## Crystals that contain tellurium: band gap and mean nearest-neighbour distance

For 19 crystals that contain tellurium, the band gap and mean nearest-neighbour distance were calculated with PBE, using VASP 6.6.1. The results are gathered in the table below.

| crystal | band gap (eV) | mean nearest-neighbour distance (Å) |
|---|---|---|
| Cs2Y2Cd2TeSe5 (Amm2) | 1.9 | 2.89 |
| TeO3 (Pnma) | 1.1 | 1.94 |
| RhTe2 (Pa-3) | 0.0 | 2.69 |
| GePbTeS (Pmmn) | 0.5 | 2.91 |
| BaSrTe2 (P4/mmm) | 1.7 | 3.45 |
| In6Te2C3S (Cm) | 0.0 | 2.36 |
| Mg3Te2S (I-4m2) | 2.0 | 2.66 |
| Zr6NiTe2 (P-62m) | 0.0 | 2.83 |
| Mg3TeO2 (P-3m1) | 0.0 | 2.36 |
| Cs2TeCl6 (Fm-3m) | 2.8 | 2.85 |
| SnBi2Te4 (Cmme) | 0.0 | 3.15 |
| Mg2Ge2Te3Se (P4/mmm) | 0.0 | 2.87 |
| Mn2TeS (P-6m2) | 0.0 | 2.64 |
| Bi2TeS2 (I4_1md) | 1.4 | 2.69 |
| Cd2Sn2TeS3 (Pmmm) | 0.0 | 2.85 |
| ZnPbTe2 (I4/mcm) | 0.0 | 2.90 |
| Be2Cd2TeSe3 (Pmm2) | 0.8 | 2.41 |
| HfTeS (F-43m) | 0.0 | 2.67 |
| Pb4TeSe3 (Pm-3m) | 0.3 | 3.16 |

The band gap and the mean nearest-neighbour distance seem to vary independently of each other in this table.